For 17 sheets that contain tellurium we have calculated the layer spacing and mean nearest-neighbour distance with PET-OMAD-S+D3(BJ), using UPET, and the results are collected in the following table.

| crystal | form | layer spacing (Å) | mean nearest-neighbour distance (Å) |
|---|---|---|---|
| GaInTe2 | turned 180°, Te over In | 8.3064 | 2.6576 |
| BiSb3Te3Se3 | 2 layers | 9.5149 | 2.8491 |
| InTe | turned 180°, Te over Te | 9.3151 | 2.7805 |
| ScSbTeSe2 | 2 layers | 9.4599 | 2.7625 |
| BiSbTe3 | parallel, Te over a deeper Te | 9.8579 | 3.0190 |
| ScBiTeSe2 | parallel, Te over Se | 10.2744 | 2.7985 |
| ScSbTe2Se | parallel, Se over Sc | 9.8021 | 2.8129 |
| Y2Te2Se | turned 180°, Te over Te | 10.3719 | 2.9270 |
| ZrMoTeO8 | 2 layers | 6.2378 | 1.8276 |
| Sb2Te3 | 3 layers | 9.7387 | 2.9955 |
| MoTeSe | 3 layers | 6.3957 | 2.5730 |
| WMoTeSe3 | 2 layers | 6.4193 | 2.5398 |
| BiSbTe2S | turned 180°, Te over Te | 10.5123 | 2.9192 |
| MoTeS | parallel, S over Mo | 6.1370 | 2.4955 |
| WTeS | turned 180°, S over W | 6.2768 | 2.5048 |
| Bi2Te3 | 3 layers | 9.9232 | 3.0576 |
| CdMoTeO6 | 2 layers | 8.8451 | 1.8855 |

The table suggests that the mean nearest-neighbour distance generally follows the layer spacing: crystals whose layer spacing is larger mostly have a mean nearest-neighbour distance that is larger too. Looking closely, ScBiTeSe2 and Sb2Te3 do not fit the pattern. The layer spacing is 10.2744 Å for ScBiTeSe2 and 9.7387 Å for Sb2Te3, while the mean nearest-neighbour distance is 2.7985 Å for ScBiTeSe2 and 2.9955 Å for Sb2Te3, so the mean nearest-neighbour distance of ScBiTeSe2 is smaller. The layer spacing is largest for BiSbTe2S, where it reaches 10.5123 Å, and smallest for MoTeS, where it comes to 6.1370 Å. A similar layer spacing does not guarantee a similar mean nearest-neighbour distance. For ZrMoTeO8 and MoTeS the layer spacing is 6.2378 Å and 6.1370 Å, but the mean nearest-neighbour distance is 1.8276 Å and 2.4955 Å.